The table lists the elastic constant C44 and minimum optical phonon frequency of 8 crystals that contain barium, calculated with PBEsol in the unnamed code.

\begin{tabular}{lrr}
\hline
crystal & C44 (GPa) & min. optical phonon at Γ (cm⁻¹) \\
\hline
BaSrTa2O6 (P4/mmm) & 64 & 74.6 \\
BaSrCa2Sb2O (I4mm) & 23 & 64.2 \\
BaNaNb2O6 (P4/mmm) & 84 & 56.0 \\
BaF2 (P-62m) & 26 & 42.7 \\
BaSrPCl (P4/mmm) & 14 & 32.0 \\
BaSrBiCl (P4/mmm) & 9 & 11.5 \\
Ba3Ta2O8 (R-3m) & 20 & -61.3 \\
Ba2SrRuSe6 (R-3) & 3 & -119.2 \\
\hline
\end{tabular}

The elastic constant C44 is highest for BaNaNb2O6 (84 GPa) and lowest for Ba2SrRuSe6 (3 GPa). Crystals with a higher minimum optical phonon frequency tend to have a higher elastic constant C44. BaSrTa2O6 and BaNaNb2O6 run against this tendency. Although the minimum optical phonon frequency of BaSrTa2O6 is higher, 74.6 cm⁻¹ as against 56.0 cm⁻¹, its elastic constant C44 (64 GPa) is lower than that of BaNaNb2O6 (84 GPa).

By convention, the table reports imaginary phonon frequencies as negative numbers. Any such value means that this form of the structure is not stable. Whether every crystal listed here can actually be made is not settled by such calculations, and some are known only on paper.